**Computed minimum direct gap, electron affinity and ionisation energy for a set of films that contain lead**

The minimum direct gap, electron affinity and ionisation energy in this table belong to 12 films that contain lead and result from calculations with LDA in SIESTA. A separate PBEsol relaxation fixed the crystal structures before this step.

```
crystal	crystal structure	film	minimum direct gap (eV)	electron affinity (eV)	ionisation energy (eV)
WPbS4(001)	I4_1/a	3.9 Å	0.98	4.961	5.937
CsPbBr3(010)	Pnma	9.1 Å	3.11	2.769	5.877
HfPbO3(001)	Pnma	11.6 Å	2.39	3.487	5.550
CdPb2SeS2(10-10)	P-3m1	7.1 Å	1.11	4.203	5.236
Pb2TeS(11-20)	R-3m	4.4 Å	1.58	3.511	4.939
Pb5Te2S3(11-20)	R-3m	8.6 Å	1.11	3.751	4.764
PbTe(001)	rock salt	9.6 Å	0.78	3.945	4.725
Sn4PbSe5(100)	I4/mmm	8.5 Å	0.76	4.026	4.713
Pb5SeS4(010)	Immm	8.9 Å	0.80	3.852	4.650
Pb2SeS(110)	P4/mmm	9.0 Å	0.62	3.976	4.594
SnPbSeS(11-20)	R3m	8.4 Å	1.00	3.710	4.587
Ba2PbO4(001)	I4/mmm	19.9 Å	1.40	2.483	3.817
```

Of all entries, CsPbBr3(010) shows the largest minimum direct gap (3.11 eV) and Pb2SeS(110) the smallest (0.62 eV). You can see a tendency for the minimum direct gap to be smaller where the electron affinity is larger. CdPb2SeS2(10-10) does not fit this tendency: its electron affinity is larger than that of Pb5SeS4(010) (4.203 eV against 3.852 eV), yet its minimum direct gap is larger, 1.11 eV against 0.80 eV. Another exception appears for WPbS4(001) and Pb2SeS(110). The electron affinity of WPbS4(001) is larger than that of Pb2SeS(110), at 4.961 eV versus 3.976 eV, but WPbS4(001) has a larger minimum direct gap: 0.98 eV compared with 0.62 eV. If you average the minimum direct gap over the 5 crystals that contain selenium, you get 0.86 eV. For the remaining crystals you get 1.62 eV.